Point defects in crystals that contain silicon and their calculated density of states near the Fermi level and defect formation energy

The table below collects the density of states near the Fermi level and defect formation energy of 9 point defects in crystals that contain silicon, all of which were calculated at the PBEsol level with Quantum ESPRESSO 7.5.

```
crystal,crystal structure,defect,DOS within 0.4 eV of the Fermi level (states/eV per atom),defect formation energy (eV)
Si2GeC,P3m1,"Ge-on-C antisite (site 2 of 2), cell of 32 atoms",0.162,0.1
PtIrSi2,Cm,"Pt vacancy (site 3 of 3), cell of 31 atoms",0.174,2.4
MoSiGe,I4mm,"Mo vacancy, cell of 26 atoms",0.183,3.2
NbAlSiC,R3m,"Si-on-Al antisite, cell of 28 atoms",0.281,0.3
W2MoSi6,Fmmm,"Mo-on-Si antisite (next to 1 Mo, 5 Si and 4 W), cell of 27 atoms",0.302,3.7
MoSi2C3,P3m1,"C-on-Si antisite (site 1 of 4), cell of 48 atoms",0.306,3.9
Ta5Si3,I4/mcm,"Ta vacancy (4-fold site), cell of 31 atoms",0.365,1.7
ZrCuSi2,P4/nmm,"Cu vacancy, cell of 31 atoms",0.388,1.5
TiNiSi2,P4/mmm,"Ni vacancy, cell of 31 atoms",0.474,1.1
```

Of the crystals in the table, the Ni vacancy in TiNiSi2 has the highest density of states near the Fermi level, at 0.474 states/eV per atom, while the Ge-on-C antisite in Si2GeC has the lowest, at 0.162 states/eV per atom. Within this table, the density of states near the Fermi level and the defect formation energy show no clear relation to each other. The defect energies are for neutral defects, with atoms exchanged with the pure elements.